The table below lists the band gaps of 10 crystals of space group P3m1 that contain sulfur, calculated with LDA in SIESTA 5.4.2. All structures were first relaxed using PBE, and the present calculations were performed on these relaxed structures. The mean atomic mass given in the table is not a calculated quantity. It follows directly from the chemical formula. Calculations with LDA generally underestimate band gaps compared with measurement.

```
crystal     mean atomic mass (u)  band gap (eV)
ZnHgSeS                     94.3           0.00
CdHgSeS                    106.0           0.00
Cd8Te3Se4S                 101.9           0.00
Hg8Te3Se4S                 146.0           0.00
Zn8Te3Se4S                  78.4           0.28
Ge2SnTeS2                   75.9           0.44
Cd2SeS                      84.0           0.59
Zn3Se2S                     64.4           1.23
Zn2CdS3                     56.6           1.28
MgZnSeS                     50.2           1.64
```

The 3 crystals that contain mercury have a mean band gap of 0.00 eV, compared with 0.78 eV for the remaining ones. On the whole, a larger band gap is accompanied by a lower mean atomic mass. An exception is Cd2SeS. Its band gap (0.59 eV) is larger than that of Zn8Te3Se4S (0.28 eV), yet its mean atomic mass, 84.0 u, is higher than the 78.4 u of Zn8Te3Se4S.